### Table of mean nearest-neighbour distance and density for crystals that contain arsenic

The table lists mean nearest-neighbour distance and density for 19 crystals that contain arsenic, calculated with PET-MAD-S 1.6 in UPET 0.3.1. The mean atomic mass is not a calculated result. It follows from the formula.

| crystal | mean atomic mass (u) | mean nearest-neighbour distance (Å) | density (g/cm³) |
|---|---|---|---|
| Al3AsP2 (P3m1) | 36.3 | 2.3848 | 2.830 |
| Al3As2P (I-4m2) | 43.6 | 2.4224 | 3.277 |
| Al4SbAsP2 (Cm) | 45.8 | 2.4251 | 3.279 |
| Al3SbAsP (Cm) | 51.4 | 2.4459 | 3.549 |
| Al4Sb2AsP (Pmm2) | 57.2 | 2.4963 | 3.735 |
| AlGa4AsP4 (R3m) | 50.5 | 2.3701 | 4.032 |
| Al2InAs3 (I-4m2) | 65.6 | 2.4937 | 4.422 |
| Sn3As4 (P6_3/m) | 93.7 | 2.6344 | 4.716 |
| Ga2AsP (F-43m) | 61.3 | 2.3901 | 4.738 |
| ScBAs2 (Cm) | 51.4 | 2.2273 | 4.874 |
| Ga7As6P (R3) | 69.2 | 2.4240 | 5.123 |
| In5SbAs3P (P1) | 95.2 | 2.6219 | 5.446 |
| Sn3As4 (I-43d) | 93.7 | 2.6492 | 5.577 |
| GaIn3Sb2As2 (Fmm2) | 100.9 | 2.6014 | 5.584 |
| GaIn3Sb3As (Amm2) | 106.8 | 2.6544 | 5.589 |
| AgPbAsS3 (P2_1/c) | 81.0 | 2.4174 | 5.613 |
| Zn2Pb2SbAsP2 (P1) | 100.5 | 2.4803 | 6.282 |
| AlNi4As3 (P-6m2) | 60.8 | 2.3957 | 7.274 |
| Pb6As3P (R-3m) | 149.9 | 2.9540 | 7.487 |

Crystals with a larger mean nearest-neighbour distance mostly have a higher mean atomic mass as well. Compare Al4SbAsP2 with Ga2AsP: mean nearest-neighbour distance 2.4251 Å and 2.3901 Å, mean atomic mass 45.8 u and 61.3 u. Here the larger mean nearest-neighbour distance comes with the lower mean atomic mass.

The same holds for Al4Sb2AsP and AgPbAsS3. With 2.4963 Å, Al4Sb2AsP has a larger mean nearest-neighbour distance than AgPbAsS3 at 2.4174 Å, but its mean atomic mass of 57.2 u is lower than the value of 81.0 u found for AgPbAsS3. The mean nearest-neighbour distance is largest for Pb6As3P at 2.9540 Å and smallest for ScBAs2 at 2.2273 Å.

These results say nothing about whether each crystal can be made. Some exist only on paper so far.